Elastic constant C33, mean nearest-neighbour distance and formation energy of crystals that contain titanium from calculation

Calculations with PBE in CP2K 2026.2 provided the elastic constant C33, mean nearest-neighbour distance and formation energy of the 17 crystals that contain titanium listed here. The mean atomic mass is derived from the composition and does not depend on the calculations.

```json
[
  {"crystal": "Ti2InS4I", "structure": "P4/mmm", "C33 (GPa)": 62.4, "mean nearest-neighbour distance (Å)": 2.49, "formation energy (eV/atom)": -0.7743, "mean atomic mass (u)": 58.2},
  {"crystal": "LaTi2S4I", "structure": "P4/mmm", "C33 (GPa)": 69.5, "mean nearest-neighbour distance (Å)": 2.50, "formation energy (eV/atom)": -1.4153, "mean atomic mass (u)": 61.2},
  {"crystal": "TiWTe8", "structure": "P422", "C33 (GPa)": 78.1, "mean nearest-neighbour distance (Å)": 2.87, "formation energy (eV/atom)": -0.1603, "mean atomic mass (u)": 125.3},
  {"crystal": "TiSiGe2", "structure": "P-4m2", "C33 (GPa)": 110.3, "mean nearest-neighbour distance (Å)": 2.47, "formation energy (eV/atom)": 0.3604, "mean atomic mass (u)": 55.3},
  {"crystal": "TiAlCoAg", "structure": "P4mm", "C33 (GPa)": 157.1, "mean nearest-neighbour distance (Å)": 2.58, "formation energy (eV/atom)": -0.2506, "mean atomic mass (u)": 60.4},
  {"crystal": "TiTaGe2", "structure": "R-3m", "C33 (GPa)": 161.9, "mean nearest-neighbour distance (Å)": 2.60, "formation energy (eV/atom)": -0.2173, "mean atomic mass (u)": 93.5},
  {"crystal": "ZrTiPd2Sn2", "structure": "P-4m2", "C33 (GPa)": 171.4, "mean nearest-neighbour distance (Å)": 2.74, "formation energy (eV/atom)": -0.6100, "mean atomic mass (u)": 98.2},
  {"crystal": "BaTiO3", "structure": "R3m", "C33 (GPa)": 191.5, "mean nearest-neighbour distance (Å)": 2.06, "formation energy (eV/atom)": -3.0913, "mean atomic mass (u)": 46.6},
  {"crystal": "TiNiSi2", "structure": "P4/mmm", "C33 (GPa)": 256.7, "mean nearest-neighbour distance (Å)": 2.60, "formation energy (eV/atom)": -0.4766, "mean atomic mass (u)": 40.7},
  {"crystal": "ZrTiPb2O6", "structure": "P4/mmm", "C33 (GPa)": 281.0, "mean nearest-neighbour distance (Å)": 2.16, "formation energy (eV/atom)": -2.3568, "mean atomic mass (u)": 64.9},
  {"crystal": "Ti2AlN", "structure": "P6_3/mmc", "C33 (GPa)": 289.7, "mean nearest-neighbour distance (Å)": 2.27, "formation energy (eV/atom)": -1.2236, "mean atomic mass (u)": 34.2},
  {"crystal": "HfTiPb2O6", "structure": "P4/mmm", "C33 (GPa)": 292.1, "mean nearest-neighbour distance (Å)": 2.16, "formation energy (eV/atom)": -2.4328, "mean atomic mass (u)": 73.7},
  {"crystal": "TiWSeS", "structure": "P3m1", "C33 (GPa)": 306.3, "mean nearest-neighbour distance (Å)": 2.48, "formation energy (eV/atom)": -0.5044, "mean atomic mass (u)": 85.7},
  {"crystal": "Ba2TiTaO6", "structure": "P4/mmm", "C33 (GPa)": 308.2, "mean nearest-neighbour distance (Å)": 2.19, "formation energy (eV/atom)": -3.0610, "mean atomic mass (u)": 59.9},
  {"crystal": "TiSi2C3", "structure": "I-4m2", "C33 (GPa)": 324.4, "mean nearest-neighbour distance (Å)": 1.93, "formation energy (eV/atom)": -0.1351, "mean atomic mass (u)": 23.3},
  {"crystal": "TiSiC2", "structure": "R3m", "C33 (GPa)": 363.5, "mean nearest-neighbour distance (Å)": 1.94, "formation energy (eV/atom)": -0.1096, "mean atomic mass (u)": 25.0},
  {"crystal": "TiTaC2", "structure": "P4/mmm", "C33 (GPa)": 653.4, "mean nearest-neighbour distance (Å)": 2.20, "formation energy (eV/atom)": -0.8837, "mean atomic mass (u)": 63.2}
]
```

- As a tendency, the mean nearest-neighbour distance is smaller for the crystals with a higher elastic constant C33.
- ZrTiPd2Sn2 does not follow this tendency: its elastic constant C33 is higher than that of Ti2InS4I (171.4 GPa compared with 62.4 GPa), yet its mean nearest-neighbour distance is larger (2.74 Å compared with 2.49 Å).
- Among these crystals, the elastic constant C33 is highest for TiTaC2, at 653.4 GPa, and lowest for Ti2InS4I, at 62.4 GPa.
- A mean elastic constant C33 of 447.1 GPa is found for the 3 crystals that contain carbon, against 195.4 GPa for the remaining ones.